Worked example: density and volume per atom of crystals of four elements

Let us work through a set of 7 crystals of four elements. Their density and volume per atom were calculated with MACE 0.3.16 at the MACE-MPA-0 level and are listed below.

| crystal | density (g/cm³) | volume per atom (Å³) |
|---|---|---|
| K2MgZrO4 (F-43m) | 2.33 | 22.92 |
| NaLiNb2O6 (R3m) | 3.95 | 13.11 |
| MgCdAs2O7 (C2) | 4.46 | 13.50 |
| Zr2HfTiSe8 (P-42m) | 6.08 | 23.68 |
| CaRu2PbO6 (R3m) | 7.11 | 12.73 |
| NbCrCN (R3m) | 7.34 | 9.67 |
| ZrTa3Nb4N8 (P3m1) | 10.59 | 10.96 |

In most rows, the volume per atom is smaller when the density is higher. This is a tendency rather than a strict rule. A departure from this is found for Zr2HfTiSe8 and NaLiNb2O6. Although the density of Zr2HfTiSe8 is higher (6.08 g/cm³ versus 3.95 g/cm³), its volume per atom is larger (23.68 Å³ versus 13.11 Å³). Density is mean atomic mass over volume per atom. For Zr2HfTiSe8 the volume per atom is larger, but the mean atomic mass is higher as well (87 u against 31 u for NaLiNb2O6), and that is what makes Zr2HfTiSe8 the denser one.